**Crystals that contain cobalt: calculated volume per atom and formation energy**

Calculated values of the volume per atom and formation energy are reported here for 16 crystals that contain cobalt. All calculations were carried out in SIESTA 5.4.2 at the PBE level.

```
crystal      structure  volume per atom (Å³)  formation energy (eV/atom)
Al2CoNi2          Imm2                 11.97                      -0.255
V2MnCoAs2          R3m                 14.24                      -0.350
Ti2TaCoSi4        Pmmm                 14.21                      -0.351
CoNiPt6Si8          Cm                 14.66                      -0.609
ZrAl8Co4        I4/mmm                 13.92                      -0.506
Al4CoCu3          P3m1                 13.62                      -0.019
CoNi3Si2Ge2         Pm                 12.93                      -0.356
HfCoNiSi2        I-4m2                 13.58                      -0.716
FeCo3             C2/m                 11.14                       0.020
CoNiW2          P4/mmm                 13.44                       0.258
HfAl8Co4        I4/mmm                 13.84                      -0.480
TiAl8Co4        I4/mmm                 13.68                      -0.446
Co4PdSi10       I4/mmm                 13.60                      -0.391
CoAgB2            Amm2                 10.32                       0.302
Fe2CoCu           Cmmm                 11.65                       0.076
SrCoSO2         P4/mmm                 14.69                      -1.273
```

The lowest formation energy was calculated for SrCoSO2 and the highest for CoAgB2, with values of -1.273 eV/atom and 0.302 eV/atom respectively. Crystals with a larger volume per atom tend to have a lower formation energy. This tendency is not followed by V2MnCoAs2 and HfCoNiSi2. Although V2MnCoAs2 has the larger volume per atom (14.24 Å³, compared with 13.58 Å³ for HfCoNiSi2), its formation energy of -0.350 eV/atom is higher than the -0.716 eV/atom of HfCoNiSi2. The formation energy does not change in one direction along the series TiAl8Co4 -0.446 eV/atom, ZrAl8Co4 -0.506 eV/atom, HfAl8Co4 -0.480 eV/atom, in which a single element is replaced by the next one down its group. A clear difference in formation energy is found between CoNiPt6Si8 (-0.609 eV/atom) and SrCoSO2 (-1.273 eV/atom), despite a nearly identical volume per atom of 14.66 Å³ and 14.69 Å³.